## Calculated maximum atomic spin moment and density of states near the Fermi level of films with (110) faces that contain nickel

The table holds calculated maximum atomic spin moment and density of states near the Fermi level of 17 films with (110) faces that contain nickel. Method: PBE. Program: VASP 6.6.1.

| crystal | crystal structure | film | max. spin moment of an atom (μB) | DOS within 0.2 eV of the Fermi level (states/eV per atom) |
|---|---|---|---|---|
| Ni(110) | fcc | 9.9 Å | 0.8 | 1.8 |
| Ni2CuIr(110) | Pmmm | 6.4 Å | 0.6 | 1.6 |
| NiAu(110) | P4/mmm | 6.3 Å | 0.6 | 1.4 |
| Fe2CoNi(110) | P4/mmm | 3.6 Å | 2.9 | 1.3 |
| Co2Ni(110) | – | 8 Å, Ni at the surface | 1.7 | 1.3 |
| MnNi2(110) | I4/mmm | 3.7 Å | 3.8 | 1.2 |
| FeNi(110) | P4mm | 5.3 Å | 3.0 | 1.2 |
| Fe4Ni(110) | I4/m | 9.0 Å | 2.9 | 1.1 |
| Fe4Ni3(110) | C2/m | 3.9 Å | 2.8 | 1.1 |
| Fe3Ni2(110) | I4/mmm | 7.1 Å | 3.0 | 1.1 |
| Cr2Ni5Mo3Si5(110) | – | 10 Å, Cr at the surface | 3.5 | 1.0 |
| Fe5Ni4Pt(110) | Pmmm | 8.4 Å | 3.0 | 0.9 |
| MnFeCoNi(110) | P4mm | 8.2 Å | 3.7 | 0.7 |
| Co3Ni2Si5(110) | – | 10 Å, Ni at the surface | 0.6 | 0.6 |
| Mn4Al6Co5Ni5(110) | – | 10 Å, Mn at the surface | 3.5 | 0.6 |
| VNiSi(110) | half-Heusler | 7.8 Å | 0.0 | 0.6 |
| Al2CoNi(110) | P4/mmm | 10.2 Å | 0.4 | 0.5 |

In this table, the density of states near the Fermi level does not follow the maximum atomic spin moment in any clear way. MnNi2(110) has the largest maximum atomic spin moment in the table, 3.8 μB. The smallest maximum atomic spin moment belongs to VNiSi(110), with 0.0 μB. The crystals that contain manganese number 3. Their maximum atomic spin moment is 3.7 μB on average, against 1.8 μB for the others.